We calculated the density of states near the Fermi level, surface energy, maximum atomic spin moment and work function of 6 films that contain iridium. The calculations used PBEsol and were run in GPAW.

| crystal | crystal structure | film | DOS within 0.2 eV of the Fermi level (states/eV per atom) | surface energy (J/m²) | max. spin moment of an atom (μB) | work function (eV) |
|---|---|---|---|---|---|---|
| CoAgIr(100) | Imm2 | 6.7 Å | 1.29 | 2.3 | 2.0 | 4.443 |
| HfCoIrSi2(110) | Cmme | 4.8 Å | 0.95 | 2.2 | 0.0 | 4.741 |
| CoIr2(100) | Immm | 5.3 Å | 1.46 | 3.2 | 1.7 | 4.996 |
| Al2CoIr(110) | P4/mmm | 8.3 Å | 0.60 | 2.3 | 0.0 | 5.051 |
| Co2PtIr(100) | I-4m2 | 3.7 Å | 1.59 | 2.7 | 2.0 | 5.228 |
| Cs2IrCl6(111) | Fm-3m | 5.8 Å | 0.79 | 0.1 | 0.6 | 5.594 |

Of all crystals in the table, Co2PtIr(100) has the highest density of states near the Fermi level and Al2CoIr(110) the lowest. The density of states near the Fermi level and the maximum atomic spin moment tend to rise together. A higher density of states near the Fermi level usually comes with a larger maximum atomic spin moment. Compare HfCoIrSi2(110) with Cs2IrCl6(111). The density of states near the Fermi level is 0.95 states/eV per atom for HfCoIrSi2(110) and 0.79 states/eV per atom for Cs2IrCl6(111). The maximum atomic spin moment is 0.0 μB for HfCoIrSi2(110) and 0.6 μB for Cs2IrCl6(111), so it is smaller for the crystal with the higher density of states near the Fermi level.